Using VASP with rev-vdW-DF2, I calculated the maximum gap near the Fermi level and substitution energy of 8 phosphorus-doped crystals that contain selenium, as listed below.

| crystal | crystal structure | defect | max. gap near the Fermi level (eV) | substitution energy (eV) |
|---|---|---|---|---|
| WSeS | P-3m1 | P-doped, cell of 24 atoms | 0.680 | 1.10 |
| WMoTe2Se2 | P-6m2 | P-doped, cell of 24 atoms | 0.232 | 0.98 |
| Ga2TeSe | R3m | P-doped, −1.2% biaxial strain in the (0001) plane, cell of 28 atoms | 0.210 | 1.16 |
| BiSbTeSe2 | Cm | P-doped, cell of 30 atoms | 0.289 | 1.33 |
| Ga2SeS | R3m | P-doped, cell of 28 atoms | 0.665 | 1.59 |
| MoTeSe | P-3m1 | P-doped, +1.2% biaxial strain in the (0001) plane, cell of 24 atoms | 0.334 | 0.39 |
| GeSb2Te2Se2 | R3m | P-doped, cell of 28 atoms | 0.342 | 0.56 |
| W2Se3S | P3m1 | P-doped, cell of 24 atoms | 0.711 | 1.07 |

P-doped Ga2SeS had the highest substitution energy in the table (1.59 eV), and P-doped MoTeSe had the lowest substitution energy (0.39 eV). Across these crystals, knowing the maximum gap near the Fermi level told little about the substitution energy. Taking only the 3 crystals that contain sulfur, I got a mean substitution energy of 1.25 eV. The others gave a mean of 0.88 eV. These were neutral defects, and the energies assumed atoms exchanged with the pure elements.